Films that contain gallium compared by mean nearest-neighbour distance, minimum direct gap and surface energy

Calculations with PBEsol in GPAW 26.7.0 give the mean nearest-neighbour distance, minimum direct gap and surface energy of the 14 films that contain gallium collected in the table.

| crystal | crystal structure | film | mean nearest-neighbour distance (Å) | minimum direct gap (eV) | surface energy (J/m²) |
|---|---|---|---|---|---|
| Ga3SbAs2(010) | Imm2 | 18.5 Å | 2.4917 | 0.51 | 0.686 |
| GaInAs2(11-20) | R3m | 6.2 Å | 2.5009 | 0.64 | 0.616 |
| GaTlTe2(101) | I4/mcm | 5.3 Å | 2.7867 | 0.67 | 0.190 |
| GaIn2As3(100) | Imm2 | 6.3 Å | 2.5231 | 0.79 | 0.618 |
| Ga4InAs5(100) | I-4 | 18.2 Å | 2.4975 | 0.89 | 0.937 |
| Ga2GeS(110) | I-42d | 15.8 Å | 2.4165 | 0.91 | 0.639 |
| AlGa3In2As6(10-10) | P31m | 12.3 Å | 2.4748 | 1.01 | 0.537 |
| Ga3InAs4(010) | Cm | 10.2 Å | 2.4690 | 1.07 | 0.540 |
| Al4GaSb5(010) | Imm2 | 10.9 Å | 2.6492 | 1.10 | 0.638 |
| GaSb(11-20) | wurtzite | 8.6 Å | 2.6250 | 1.30 | 0.488 |
| Li2Ga2Se3S(010) | Cm | 7.9 Å | 2.3495 | 1.37 | 0.222 |
| AlGa2InS6(010) | Cm | 5.5 Å | 2.2713 | 1.61 | 0.353 |
| GaAuTeSe(11-20) | R3m | 4.3 Å | 2.4862 | 1.64 | 0.104 |
| Ga2Se3(0001) | P6_122 | 6.4 Å | 2.3959 | 1.90 | 0.044 |

As a rule, though not always, the crystals whose minimum direct gap is larger are those whose surface energy is lower. Compare Al4GaSb5(010) with GaTlTe2(101). The minimum direct gap of Al4GaSb5(010) is 1.10 eV, that of GaTlTe2(101) 0.67 eV, and yet the surface energy of Al4GaSb5(010) (0.638 J/m²) is higher than that of GaTlTe2(101) (0.190 J/m²). The mean minimum direct gap is 1.64 eV for the 3 crystals that contain selenium and 0.95 eV for the rest of the table. No crystal in the table exceeds Ga2Se3(0001) in minimum direct gap, which reaches 1.90 eV there, and none falls below Ga3SbAs2(010), at 0.51 eV.